We consider 18 crystals that contain carbon. Their maximum atomic spin moment and formation energy were calculated at the PBE level with VASP 6.6.1 and are listed in the table. The mean atomic mass is given for reference and follows from the formula, not from the calculations.

| crystal | structure | max. spin moment of an atom (μB) | formation energy (eV/atom) | mean atomic mass (u) |
|---|---|---|---|---|
| V2Si3C5 | P3m1 | 0.13 | −0.052 | 24.62 |
| YCrB3C | Pbam | 0.55 | −0.446 | 30.89 |
| V2Ni3C6 | Cmmm | 1.79 | 0.722 | 31.82 |
| GdB5C | P4mm | 6.53 | −0.249 | 31.90 |
| ZrFeC4 | I4/mmm | 0.60 | 0.718 | 32.52 |
| V3Co2Ni2C7 | Cmcm | 0.00 | 0.441 | 33.73 |
| VMn11B2C2 | Amm2 | 1.82 | −0.169 | 43.81 |
| Nb4V2BC4 | C2/m | 0.00 | −0.490 | 48.40 |
| V3Mo3C4 | Amm2 | 0.00 | −0.035 | 48.87 |
| Ca2Cr2Rh3C4 | Fmmm | 0.00 | −0.081 | 49.17 |
| La2Co17C3 | R-3m | 1.75 | 0.017 | 59.81 |
| Fe20W3C6 | Fm-3m | 1.96 | 0.033 | 60.02 |
| Cd2Co3Ni3C2 | P4mm | 0.38 | 0.042 | 60.17 |
| Sc2MnRh5C2 | P4/mbm | 3.70 | −0.340 | 68.34 |
| LuFe2C | P6_222 | 1.42 | −0.140 | 74.67 |
| Ta3Al2CoC | Fd-3m | 0.00 | −0.578 | 95.39 |
| Mg2CrIr5C2 | P4/mbm | 2.49 | 0.093 | 108.57 |
| Ni2W4C | Fd-3m | 0.00 | −0.089 | 123.54 |

The formation energy does not follow the maximum atomic spin moment in any evident way here. For V2Ni3C6 and VMn11B2C2, the maximum atomic spin moment is nearly the same, 1.79 μB and 1.82 μB, whereas the formation energy differs clearly, 0.722 eV/atom compared with −0.169 eV/atom.